Computed with PBEsol (GPAW 26.7.0): band gaps for 7 crystals that contain boron. The structures were relaxed with PBE beforehand. The mean atomic mass column is taken from the formula, not calculated.

```
crystal    structure  mean atomic mass (u)  band gap (eV)
TaZnB4          Pmmm                    48           0.00
ScAl2BAs4       P3m1                    51           0.23
ZrZnB2O6         R-3                    27           3.97
AgBS2          I-42d                    46           1.91
In2B2AsN3         Cm                    46           0.00
Al2BAs2P        Imm2                    41           0.52
Al2GaBN4        Pmm2                    24           2.59
```

Crystals with a larger band gap mostly have a lower mean atomic mass. ScAl2BAs4 breaks the pattern relative to In2B2AsN3, with a larger band gap (0.23 eV vs 0.00 eV) but a higher mean atomic mass (51 u vs 46 u). For the 3 entries that contain arsenic, the band gap averages 0.25 eV. The remaining ones average 2.12 eV.